We calculated the surface energy, density of states near the Fermi level and work function of 11 films that contain platinum with PBEsol as implemented in SIESTA, and the table that follows reports the values obtained.

\begin{tabular}{lrrrrr}
\hline
crystal & crystal structure & film & surface energy (J/m²) & DOS within 0.2 eV of the Fermi level (states/eV per atom) & work function (eV) \\
\hline
Pt2Mo(001) & Immm & 4.1 Å & 3.034 & 1.9 & 5.57 \\
MnFeNiPt(11-20) & R3m & 5.3 Å & 2.616 & 1.1 & 4.07 \\
AuPt(10-10) & R-3m & 4.9 Å & 1.834 & 1.0 & 5.94 \\
TiPt(100) & Pmma & 11.4 Å & 2.250 & 1.0 & 3.71 \\
NiPtGe2(010) & P2\_1/m & 3.6 Å & 1.368 & 0.5 & 4.88 \\
Al2NiCuPt(11-20) & P3m1 & 4.1 Å & 1.807 & 0.5 & 4.52 \\
NiPtSiGe(100) & Pmn2\_1 & 5.2 Å & 1.754 & 0.4 & 4.51 \\
PdPtSi(100) & I-4m2 & 10.1 Å & 1.591 & 0.4 & 5.06 \\
HfPtSi2(010) & Pmn2\_1 & 17.1 Å & 2.109 & 0.4 & 3.51 \\
SrPtGe3(100) & I4mm & 9.0 Å & 0.898 & 0.4 & 3.87 \\
Al3CuPt(11-20) & P3m1 & 6.3 Å & 1.536 & 0.3 & 4.48 \\
\hline
\end{tabular}

The calculated surface energy reaches its largest value for Pt2Mo(001), namely 3.034 J/m², and its smallest for SrPtGe3(100), namely 0.898 J/m². Crystals with a higher surface energy tend to have a higher density of states near the Fermi level as well, although the trend is not strict. An exception to the trend appears when NiPtSiGe(100) is compared with NiPtGe2(010). The surface energy of NiPtSiGe(100), 1.754 J/m², is higher than that of NiPtGe2(010), 1.368 J/m², and still its density of states near the Fermi level is lower, 0.4 states/eV per atom against 0.5 states/eV per atom. The same kind of deviation also occurs for HfPtSi2(010) relative to Al2NiCuPt(11-20), where a higher surface energy (2.109 J/m² versus 1.807 J/m²) is accompanied by a density of states near the Fermi level that is lower (0.4 states/eV per atom versus 0.5 states/eV per atom). Splitting the table into the 3 crystals that contain germanium and the rest, we obtain mean surface energy values of 1.340 J/m² and 2.097 J/m², respectively.